Each row of the table is one of 11 crystals of space group P4/mmm. The formation energy, volume per atom and net spin moment per atom are given for each. The calculations used PBEsol and were run in VASP.

| crystal | formation energy (eV/atom) | volume per atom (Å³) | net moment per atom (μB) |
|---|---|---|---|
| TiCu2Au | -0.1062 | 14.036 | 0.1 |
| MnAl5Co2Ni2 | -0.5695 | 11.701 | 0.2 |
| FeNiO2 | -0.7305 | 9.256 | 1.4 |
| TiCrCN | -0.8494 | 8.905 | 0.3 |
| TaCrN2 | -0.8749 | 9.675 | 0.6 |
| Ba2CrNiO6 | -2.0079 | 12.409 | 0.1 |
| Sr2MnCoO6 | -2.0853 | 10.814 | 0.5 |
| Ba2CoMoO6 | -2.2557 | 12.929 | 0.3 |
| NaLaMn2O6 | -2.2562 | 10.654 | 0.6 |
| La2NiSnO6 | -2.3512 | 12.448 | 0.1 |
| Sr2VFeO6 | -2.5285 | 11.021 | 0.3 |

Start with the extremes. TiCu2Au has the largest volume per atom in the table, at 14.036 Å³. TiCrCN has the smallest, at 8.905 Å³. Now compare volume per atom and net spin moment per atom. Crystals with a larger volume per atom mostly have a smaller net spin moment per atom. This is a tendency, not a strict rule. The trend does not hold for every pair. Compare NaLaMn2O6 with TiCrCN. The volume per atom of NaLaMn2O6 is 10.654 Å³, that of TiCrCN is 8.905 Å³. But the net spin moment per atom of NaLaMn2O6 is larger, at 0.6 μB against 0.3 μB.